The following table gives calculated values for the ionisation energy, electron affinity and minimum direct gap of 8 sheets that contain tellurium. All values come from r2SCAN+rVV10 calculations performed in VASP 6.6.1. All calculations start from geometries that had been relaxed with r2SCAN+D3(BJ).

| crystal | form | ionisation energy (eV) | electron affinity (eV) | minimum direct gap (eV) |
|---|---|---|---|---|
| Sb4Te5Se | 2 layers | 4.91 | 4.36 | 0.58 |
| ThTe3 | single layer | 5.83 | 4.77 | 1.20 |
| Bi2Te3 | 2 layers | 5.29 | 4.41 | 0.88 |
| TiGeTe6 | 2 layers | 4.92 | 4.42 | 0.51 |
| Ga2In4TeSe5 | single layer | 5.75 | 4.25 | 1.50 |
| BiSbTeSe2 | 3 layers | 5.57 | 4.72 | 0.85 |
| InTeI | single layer | 6.08 | 4.43 | 1.87 |
| ThTe2I2 | 3 layers | 5.63 | 4.40 | 1.25 |

The minimum direct gap ranges from 0.51 eV for TiGeTe6 to 1.87 eV for InTeI. A higher ionisation energy is usually accompanied by a larger minimum direct gap in this table. An exception is ThTe3 compared with Ga2In4TeSe5. Its ionisation energy is higher: 5.83 eV versus 5.75 eV. Its minimum direct gap is smaller: 1.20 eV versus 1.50 eV.